**Table of ionisation energy, electron affinity and band gap for films that contain zinc**

I used CP2K 2026.2 with rev-vdW-DF2 to calculate the ionisation energy, electron affinity and band gap for 6 films that contain zinc. The table gives the values I obtained. The crystal structures used here had already been relaxed with PBEsol.

```
crystal           crystal structure    film  ionisation energy (eV)  electron affinity (eV)  band gap (eV)
ZnSb2O6(100)               P4_2/mnm   9.4 Å                     8.4                   7.038          1.375
ZnSnSbAs(11-20)                 R3m  10.6 Å                     4.9                   4.542          0.371
ZnSe(10-10)                wurtzite  13.8 Å                     5.7                   4.191          1.545
ZnCd2SeS2(100)                I-4m2   6.1 Å                     5.7                   4.188          1.519
Zn3CdHgS5(11-20)                R3m   5.9 Å                     5.9                   4.107          1.787
Zn3Hg2S5(11-20)                 R3m   3.9 Å                     5.9                   3.954          1.993
```

At the top of the range for band gap is Zn3Hg2S5(11-20) with 1.993 eV, and at the bottom is ZnSnSbAs(11-20) with 0.371 eV. The band gap and the electron affinity mostly move in opposite directions: when the band gap is larger, the electron affinity is usually smaller. I noticed at least one case that does not fit. With 1.375 eV, the band gap of ZnSb2O6(100) is larger than the 0.371 eV of ZnSnSbAs(11-20), but the electron affinity of ZnSb2O6(100) is larger, at 7.038 eV against 4.542 eV. The mean band gap is 1.766 eV among the 3 crystals that contain sulfur and 1.097 eV among those that do not.